This brief covers 10 crystals with the Heusler structure that contain iridium. Their lattice parameter a, density of states near the Fermi level, density and Fermi velocity, as listed in the table, were calculated with PBEsol in VASP.

```
crystal  a (Å)  DOS within 0.2 eV of the Fermi level (states/eV per atom)  density (g/cm³)  mean Fermi velocity (×10⁵ m/s)
Al2FeIr   5.85                                                        0.7           10.041                             3.9
LiAl2Ir   5.99                                                        0.4            7.805                             7.8
LiGa2Ir   6.02                                                        0.4           10.329                             8.2
Ga2CuIr   6.02                                                        0.4           12.054                             7.8
Ti2NiIr   6.06                                                        1.0           10.333                             3.2
MgIr2Ge   6.08                                                        0.3           14.217                             3.1
Ti2IrMo   6.17                                                        0.8           10.837                             4.0
LiIn2Ir   6.45                                                        0.4           10.631                             9.0
Lu2NiIr   6.58                                                        0.5           14.005                             6.4
Dy2NiIr   6.67                                                        4.3           12.866                             0.8
```

In terms of lattice parameter a, Dy2NiIr (6.67 Å) and Al2FeIr (5.85 Å) mark the two ends of the range. Crystals with a larger lattice parameter a tend to have a higher density as well. The tendency does not hold for LiIn2Ir and Ga2CuIr. Although LiIn2Ir has a larger lattice parameter a (6.45 Å, against 6.02 Å for Ga2CuIr), its density of 10.631 g/cm³ is lower than the 12.054 g/cm³ of Ga2CuIr. The 3 crystals that contain nickel have a mean lattice parameter a of 6.44 Å, compared with 6.08 Å for the rest. In the series LiAl2Ir 5.99 Å, LiGa2Ir 6.02 Å, LiIn2Ir 6.45 Å, where one element moves down its group, the lattice parameter a rises at each step.